# Minimum direct gaps for a set of crystals that contain titanium

The following table gives calculated values for 12 crystals that contain titanium: the minimum direct gaps, obtained with LDA in Quantum ESPRESSO 7.5. All crystal structures had first been relaxed with r2SCAN, and the calculations start from these. Of the listed quantities, the mean atomic mass is the one that does not depend on the calculations, since the formula determines it.

| crystal | mean atomic mass (u) | minimum direct gap (eV) |
|---|---|---|
| TiSiO4 (P-3m1) | 23.3 | 3.232 |
| Ba2TiSnO6 (P4mm) | 53.7 | 2.997 |
| Zr2HfTiO8 (C222) | 44.7 | 2.935 |
| HfTiO4 (P2_1/m) | 48.4 | 2.873 |
| Y2Ti2O7 (Fd-3m) | 35.0 | 2.818 |
| KLaZrTiO6 (I-4) | 41.3 | 2.577 |
| TiO2 (I4_1/amd) | 26.6 | 2.380 |
| BaCaTi2O6 (Amm2) | 36.9 | 2.339 |
| Zr2TiO6 (P-3m1) | 36.3 | 2.016 |
| Ba4Zr3TiO12 (P4/mmm) | 53.1 | 1.989 |
| SrTiO3 (I4/mcm) | 36.7 | 1.866 |
| CaTiPb2O6 (P4mm) | 59.8 | 1.705 |

The minimum direct gap ranges from 1.705 eV for CaTiPb2O6 to 3.232 eV for TiSiO4. The minimum direct gap does not rise or fall with the mean atomic mass in any consistent manner here.